**Crystals that contain bromine: band gaps**

Calculations with r2SCAN+SOC, run in the unnamed plane-wave code, supplied the band gaps of the 6 crystals that contain bromine collected in the table below. All values refer to crystal structures that were relaxed beforehand with LDA. Unlike the other columns, the mean atomic mass needs no calculation of this kind, since it comes straight from the formula.

| crystal | structure | mean atomic mass (u) | band gap (eV) |
|---|---|---|---|
| Ru2PS2Br | P2_1 | 62.86 | 0.000 |
| Au2BrCl | R-3m | 127.32 | 0.000 |
| Cu2BrCl | R-3m | 60.61 | 0.737 |
| Ag2BrCl | R-3m | 82.77 | 1.284 |
| Na2BrCl | R-3m | 40.33 | 5.176 |
| Li2BrCl | R-3m | 32.31 | 6.017 |

There is a general trend linking the two properties. Crystals whose band gap is larger mostly have a mean atomic mass that is lower. Ag2BrCl and Ru2PS2Br go against the tendency: Ag2BrCl has the larger band gap of the two (1.284 eV against 0.000 eV), while its mean atomic mass is higher (82.77 u against 62.86 u).